**Maximum shift of a host atom, outward shift of the neighbours, density of states near the Fermi level and defect formation energy of point defects in crystals that contain indium**

The table lists maximum shift of a host atom, outward shift of the neighbours, density of states near the Fermi level and defect formation energy for 7 point defects in crystals that contain indium, calculated with PBE in Quantum ESPRESSO.

```json
[
  {"crystal": "In2SN", "crystal structure": "R-3m", "defect": "N vacancy, cell of 27 atoms", "max. shift of a host atom (Å)": 0.21, "mean outward shift of neighbours (Å)": -0.05, "DOS within 0.4 eV of the Fermi level (states/eV per atom)": 0.23, "defect formation energy (eV)": -0.7},
  {"crystal": "In2Ag", "crystal structure": "I4/mcm", "defect": "In-on-Ag antisite, cell of 24 atoms", "max. shift of a host atom (Å)": 0.09, "mean outward shift of neighbours (Å)": 0.08, "DOS within 0.4 eV of the Fermi level (states/eV per atom)": 0.39, "defect formation energy (eV)": 0.4},
  {"crystal": "In5Bi", "crystal structure": "R-3m", "defect": "In vacancy (10-fold site), cell of 23 atoms", "max. shift of a host atom (Å)": 0.21, "mean outward shift of neighbours (Å)": -0.05, "DOS within 0.4 eV of the Fermi level (states/eV per atom)": 0.45, "defect formation energy (eV)": 0.5},
  {"crystal": "Hf2InC", "crystal structure": "P6_3/mmc", "defect": "Hf-on-In antisite, cell of 32 atoms", "max. shift of a host atom (Å)": 0.04, "mean outward shift of neighbours (Å)": 0.00, "DOS within 0.4 eV of the Fermi level (states/eV per atom)": 0.41, "defect formation energy (eV)": 1.5},
  {"crystal": "Ti4AlInC2", "crystal structure": "P-6m2", "defect": "Al-on-Ti antisite (site 1 of 2), cell of 32 atoms", "max. shift of a host atom (Å)": 0.03, "mean outward shift of neighbours (Å)": 0.03, "DOS within 0.4 eV of the Fermi level (states/eV per atom)": 0.40, "defect formation energy (eV)": 1.9},
  {"crystal": "LaIn3", "crystal structure": "Cu3Au type", "defect": "In-on-La antisite, cell of 32 atoms", "max. shift of a host atom (Å)": 0.04, "mean outward shift of neighbours (Å)": -0.04, "DOS within 0.4 eV of the Fermi level (states/eV per atom)": 0.55, "defect formation energy (eV)": 3.4},
  {"crystal": "Ta6InSn", "crystal structure": "Pm-3", "defect": "Sn vacancy, cell of 31 atoms", "max. shift of a host atom (Å)": 0.10, "mean outward shift of neighbours (Å)": -0.09, "DOS within 0.4 eV of the Fermi level (states/eV per atom)": 1.20, "defect formation energy (eV)": 4.0}
]
```

Crystals with a larger maximum shift of a host atom mostly have a smaller outward shift of the neighbours. The trend does not hold for the N vacancy in In2SN and the Sn vacancy in Ta6InSn. The N vacancy in In2SN has the larger maximum shift of a host atom, 0.21 Å against 0.10 Å, but its outward shift of the neighbours is larger, −0.05 Å against −0.09 Å.